For 13 crystals with the wurtzite structure, I ran LDA calculations in Quantum ESPRESSO 7.5 and collected the band gaps in the table below. All geometries come from an earlier relaxation with PBE. The mean atomic mass is not a calculated result. It follows directly from the chemical formula.

| crystal | mean atomic mass (u) | band gap (eV) |
|---|---|---|
| CdS | 72.23 | 0.8 |
| CdTe | 120.00 | 0.4 |
| AlSb | 74.37 | 0.8 |
| BN | 12.41 | 5.0 |
| LiI | 66.92 | 4.1 |
| PtSi | 111.58 | 0.0 |
| WN | 98.92 | 0.0 |
| LiCl | 21.20 | 5.5 |
| SiC | 20.05 | 2.2 |
| AlAs | 50.95 | 1.5 |
| BAs | 42.87 | 1.1 |
| BP | 20.89 | 0.9 |
| CuCl | 49.50 | 0.4 |

Along BN 5.0 eV, BP 0.9 eV, BAs 1.1 eV, with a single element swapped down the group, the band gap does not change steadily in either direction. The mean atomic mass and the band gap tend to move in opposite directions in this table.

LiI and BP go against this: the mean atomic mass of LiI is higher (66.92 u against 20.89 u), yet its band gap is larger (4.1 eV against 0.9 eV). LiCl and BP have nearly the same mean atomic mass (21.20 u and 20.89 u), but clearly different band gaps: 5.5 eV and 0.9 eV.

With LDA, calculated band gaps usually come out below the measured ones.